**Results for films with (100) faces: surface energy and mean nearest-neighbour distance**

Runs in UPET with PET-MAD-S 1.6 gave the surface energy and mean nearest-neighbour distance of the 10 films with (100) faces listed in the table.

```
crystal       crystal structure    film  surface energy (J/m²)  mean nearest-neighbour distance (Å)
WMo(100)                   C2/m   4.4 Å                    3.2                                2.587
LaCuSb2(100)             P4/nmm   8.7 Å                    0.7                                2.785
In(100)                  I4/mmm   6.7 Å                    0.4                                3.246
LaGaO3(100)                Pnma   5.5 Å                    1.2                                1.998
GaSb(100)                 I-4m2  13.9 Å                    0.4                                2.813
Li9Al4(100)                 P-1   8.7 Å                    1.0                                2.679
WMoC(100)                Pca2_1   6.0 Å                    3.3                                2.067
Cu2Sb(100)               P4/nmm   4.0 Å                    0.7                                2.491
RbLiS(100)               P4/nmm  13.1 Å                    0.4                                2.713
BaSrBi(100)              I4/mmm  10.2 Å                    0.4                                3.454
```

In most cases, a crystal with a larger mean nearest-neighbour distance showed a lower surface energy. Against this tendency, the surface energy of Li9Al4(100) (1.0 J/m²) was higher than that of Cu2Sb(100) (0.7 J/m²), even though Li9Al4(100) had the larger mean nearest-neighbour distance (2.679 Å against 2.491 Å).